Here are 6 boron-doped crystals, each with its maximum atomic spin moment and gap between filled and empty levels. None of these numbers is measured. They come from LDA calculations that I ran in SIESTA 5.4.2. The geometries were relaxed beforehand, using PBE.

| crystal | crystal structure | defect | max. spin moment of an atom (μB) | gap between filled and empty levels (eV) |
|---|---|---|---|---|
| SiO2 | I-4 | B-doped, cell of 36 atoms | 0.2 | 0.05 |
| Mg2SiSnN4 | I-4 | B-doped, cell of 32 atoms | 0.2 | 0.00 |
| MgC2 | I4/mmm | B-doped, cell of 24 atoms | 0.5 | 0.18 |
| ZrHfSi2O8 | I-4m2 | B-doped, cell of 48 atoms | 0.2 | 0.16 |
| Si3N4 | I-43d | B-doped, cell of 28 atoms | 0.1 | 0.00 |
| NaYC2O6 | C2 | B-doped, cell of 30 atoms | 0.4 | 0.21 |

Splitting the table in two, I get a mean gap between filled and empty levels of 0.14 eV for the 3 crystals that contain oxygen and of 0.06 eV for the rest. The gap between filled and empty levels and the maximum atomic spin moment largely move in step: the larger the one, the larger the other, as a rule. The rule does not hold for B-doped NaYC2O6 compared with B-doped MgC2. Its gap between filled and empty levels is larger (0.21 eV versus 0.18 eV), but its maximum atomic spin moment is smaller (0.4 μB versus 0.5 μB).